# Summary of density, formation energy and volume per atom for crystals that contain tantalum

Listed below are 13 crystals that contain tantalum together with their density, formation energy and volume per atom. These values were obtained from PET-OMAD-S calculations in UPET 0.3.1. The mean atomic mass listed in the table is obtained from the formula and not from the calculations.

```
crystal     structure  mean atomic mass (u)  density (g/cm³)  formation energy (eV/atom)  volume per atom (Å³)
Li2HfTa          Pmm2                    93            8.364                       0.378                18.529
TaPbS2       P6_3/mmc                   113            8.830                      -0.954                21.264
TaNbP2             C2                    84            8.989                      -1.066                15.509
Ta4Ge3C         P-43m                   119            9.523                       0.681                20.788
TaVN2            P321                    65           10.502                      -1.235                10.274
TaNbC2           Pmm2                    74           10.923                      -0.258                11.321
Ta4Si3Ge         Pmmm                   110           11.672                      -0.249                15.662
Hf3Ti2TaN6       C2/m                    75           11.717                      -1.798                10.584
ScTaNb2Re2       Imm2                   131           12.341                      -0.084                17.585
Ta2RuCN2           Pm                    84           12.390                      -0.291                11.236
TaV              Cmmm                   116           12.463                       0.075                15.449
ScTa2NbRe2         Cm                   145           13.686                      -0.105                17.637
Ta6Mo            C2/m                   169           16.208                      -0.064                17.295
```

The largest volume per atom in the table belongs to TaPbS2 (21.264 Å³). The smallest belongs to TaVN2 (10.274 Å³). The data indicate that mean atomic mass and volume per atom tend to increase together. A higher mean atomic mass is mostly accompanied by a larger volume per atom. This does not hold for Ta6Mo and TaPbS2. The mean atomic mass is 169 u for Ta6Mo and 113 u for TaPbS2, whereas the volume per atom is 17.295 Å³ for Ta6Mo and 21.264 Å³ for TaPbS2, so that the volume per atom of Ta6Mo is smaller. For the 3 crystals in the table that contain nitrogen, the mean volume per atom amounts to 10.698 Å³. The remaining crystals average 17.104 Å³.